Summary of computed Poisson's ratios for crystals of three elements

We calculated the Poisson's ratios of 17 crystals of three elements with r2SCAN+rVV10 as implemented in VASP 6.6.1, and the values are collected in the table. The mean atomic mass column was determined from the composition alone and did not depend on the calculations.

| crystal | Poisson's ratio | mean atomic mass (u) |
|---|---|---|
| HgPbTe2 (P4/mmm) | 0.3363 | 165.7 |
| W3MoTe8 (P-6m2) | 0.1877 | 139.0 |
| Nb6AuPt (Pm-3) | 0.3229 | 118.7 |
| AlRu2W (Heusler) | 0.4295 | 103.2 |
| HfSnSe4 (P-3m1) | 0.2401 | 102.2 |
| KMnBi (P4/nmm) | 0.2606 | 101.0 |
| Lu2MgAl (Heusler) | 0.2242 | 100.3 |
| LaRh3B (Pm-3m) | 0.3326 | 91.7 |
| NbFeSb (half-Heusler) | 0.2860 | 90.2 |
| SnPb3O6 (R3) | 0.2885 | 83.6 |
| Ca3BiN (Pm-3m) | 0.1619 | 68.6 |
| KTaO3 (cubic perovskite) | 0.2373 | 53.6 |
| NiSb2O6 (P-31m) | 0.2921 | 44.2 |
| BeBrCl (Ima2) | 0.2410 | 41.5 |
| KCoF3 (cubic perovskite) | 0.3849 | 31.0 |
| BAsO4 (I-4) | 0.1962 | 25.0 |
| NiH2O2 (P3m1) | 0.4191 | 18.5 |

No clear relation between the mean atomic mass and the Poisson's ratio was found in this table. Of the crystals in the table, AlRu2W had the highest Poisson's ratio (0.4295) and Ca3BiN the lowest Poisson's ratio (0.1619).